Here we look at 16 niobium-doped crystals. For each one, the table gives the change in volume per atom, distance to the site's neighbours and density of states near the Fermi level, calculated with PBE using VASP 6.6.1.

| crystal | crystal structure | defect | change in volume (%) | mean distance to neighbours (Å) | DOS within 0.4 eV of the Fermi level (states/eV per atom) |
|---|---|---|---|---|---|
| ReWO6 | P4/mmm | Nb-doped, cell of 32 atoms | 0.93 | 1.96 | 0.148 |
| WMoSi4 | P4/mmm | Nb-doped, cell of 24 atoms | 0.92 | 2.65 | 0.188 |
| HfOs | R-3m | Nb-doped, +2% biaxial strain in the (111) plane, cell of 32 atoms | -0.26 | 2.81 | 0.227 |
| ZrP2 | Pnma | Nb-doped, cell of 24 atoms | -1.42 | 2.68 | 0.237 |
| WMoSi2Ge2 | P4mm | Nb-doped, cell of 24 atoms | 0.86 | 2.70 | 0.241 |
| TaSiC2 | P3m1 | Nb-doped, cell of 32 atoms | -0.01 | 2.09 | 0.258 |
| TiTaAl6 | Cmmm | Nb-doped, cell of 32 atoms | 0.06 | 2.83 | 0.320 |
| ZrTi2N3 | P-3m1 | Nb-doped, cell of 24 atoms | 0.95 | 2.20 | 0.390 |
| TiN | I4/mmm | Nb-doped, +2.25% biaxial strain in the (001) plane, cell of 32 atoms | 0.46 | 2.19 | 0.452 |
| Ir3RuO8 | Cmmm | Nb-doped, cell of 24 atoms | 1.53 | 1.99 | 0.462 |
| TiTaRe2 | Heusler | Nb-doped, cell of 32 atoms | 0.45 | 2.75 | 0.507 |
| V2AlC | P6_3/mmc | Nb-doped, cell of 32 atoms | 1.53 | 2.13 | 0.561 |
| Hf3Ge2 | P4/mbm | Nb-doped, cell of 30 atoms | -0.65 | 2.78 | 0.607 |
| CrC | rock salt | Nb-doped, cell of 32 atoms | 2.34 | 2.14 | 0.807 |
| Sc3Ta3Cd2 | P-4m2 | Nb-doped, cell of 32 atoms | -0.01 | 3.01 | 0.923 |
| Ta | bcc | Nb-doped, cell of 32 atoms | -0.05 | 2.86 | 1.315 |

Among these crystals, the distance to the site's neighbours is largest for Nb-doped Sc3Ta3Cd2, where it reaches 3.01 Å. It is smallest for Nb-doped ReWO6, at 1.96 Å. Comparing any two crystals in the table, the one with the larger change in volume per atom will usually have the smaller distance to the site's neighbours. This is a general pattern rather than a rule without exceptions. Nb-doped WMoSi4 does not follow this pattern. Its change in volume per atom of 0.92 % is larger than the -0.01 % of Nb-doped TaSiC2, yet its distance to the site's neighbours, 2.65 Å, is larger than that of Nb-doped TaSiC2 (2.09 Å). We can split the table into two groups. The 3 crystals that contain carbon have an average distance to the site's neighbours of 2.12 Å, and the other crystals average 2.57 Å.